For 13 crystals of space group Cmcm, the band gap and volume per atom were calculated in SIESTA at the AM05 level and are listed in the table. The mean atomic mass is not a calculated result. It follows from the formula.

<table>
<tr><th>crystal</th><th>band gap (eV)</th><th>volume per atom (Å³)</th><th>mean atomic mass (u)</th></tr>
<tr><td>RbBF4</td><td>7.8</td><td>18.24</td><td>29</td></tr>
<tr><td>SrTlI3</td><td>3.4</td><td>41.78</td><td>135</td></tr>
<tr><td>AgBF4</td><td>3.3</td><td>13.83</td><td>32</td></tr>
<tr><td>Na2SeO4</td><td>2.9</td><td>14.57</td><td>27</td></tr>
<tr><td>TlPbI3</td><td>2.0</td><td>40.54</td><td>158</td></tr>
<tr><td>NaAgS</td><td>1.7</td><td>21.02</td><td>54</td></tr>
<tr><td>AgPbI3</td><td>1.5</td><td>34.94</td><td>139</td></tr>
<tr><td>SrLuCuS3</td><td>1.2</td><td>20.52</td><td>70</td></tr>
<tr><td>Si</td><td>0.5</td><td>21.79</td><td>28</td></tr>
<tr><td>LiNb2O5</td><td>0.0</td><td>12.55</td><td>34</td></tr>
<tr><td>VTe</td><td>0.0</td><td>21.19</td><td>89</td></tr>
<tr><td>NbCu</td><td>0.0</td><td>14.45</td><td>78</td></tr>
<tr><td>AgHgS</td><td>0.0</td><td>24.67</td><td>114</td></tr>
</table>

The mean atomic mass mostly follows the volume per atom. A crystal whose volume per atom is larger usually also has a higher mean atomic mass. Si goes against this tendency. Its volume per atom is larger than that of NbCu (21.79 Å³ against 14.45 Å³), yet its mean atomic mass is lower (28 u against 78 u). Of all entries, SrTlI3 reaches the largest volume per atom with 41.78 Å³, while LiNb2O5 stays at 12.55 Å³, the smallest value listed. The mean volume per atom is 39.09 Å³ for the 3 crystals that contain iodine and 18.28 Å³ for all others.